## Crystals that contain zinc: minimum direct gap and effective electron mass

The table lists minimum direct gap and effective electron mass for 6 crystals that contain zinc, calculated with LDA+U in VASP. The geometries were taken from an earlier relaxation with r2SCAN. The mean atomic mass is fixed by the chemical formula rather than computed.

| crystal | minimum direct gap (eV) | mean atomic mass (u) | electron mass (mₑ) |
|---|---|---|---|
| MgZn2CdO4 (R3m) | 0.7 | 41.4 | 0.184 |
| ZnAg2SiS4 (Pmn2_1) | 1.2 | 54.7 | 0.193 |
| Zn2CdWO6 (Imm2) | 1.4 | 52.3 | 0.427 |
| CaZnO2 (R-3m) | 2.6 | 34.4 | 0.329 |
| MgZnO2 (R-3m) | 2.8 | 30.4 | 0.289 |
| Li2ZnSiS4 (Pmn2_1) | 2.8 | 29.4 | 0.295 |

In most pairs, the crystal with the higher mean atomic mass has the smaller minimum direct gap. Compare ZnAg2SiS4 with MgZn2CdO4. With 54.7 u, ZnAg2SiS4 has a higher mean atomic mass than MgZn2CdO4 (41.4 u), and still its minimum direct gap of 1.2 eV is larger than that of MgZn2CdO4, which is 0.7 eV.